Calculated minimum direct gaps of crystals that contain cadmium

Here we look at 8 crystals that contain cadmium. Their minimum direct gaps were calculated with HSE06@PBE, using GPAW, and are collected in the table. The crystal structures used here had been relaxed beforehand with PBE. The mean atomic mass is taken from the formula, not computed in the calculations.

```
crystal     structure  minimum direct gap (eV)  mean atomic mass (u)
MgCd2TeSe2       P3m1                     1.39                    89
CdSe           P6_3mc                     1.24                    96
Cd3Te2Se         Imm2                     1.16                   112
CdAs             Pbca                     0.86                    94
HfCd2PbO6        I4/m                     2.14                    71
ZnCdSeS            Cm                     1.90                    72
Cd3HgSe2S2         Pm                     1.06                    95
MgCd3Se4         Amm2                     1.69                    85
```

If we order the crystals by mean atomic mass, the minimum direct gap mostly falls along the list. Check CdSe and CdAs for yourself. CdSe has the higher mean atomic mass (96 u, against 94 u for CdAs), yet its minimum direct gap (1.24 eV) is larger than that of CdAs (0.86 eV). In this set, no crystal has a minimum direct gap above that of HfCd2PbO6 (2.14 eV), and none has one below that of CdAs (0.86 eV).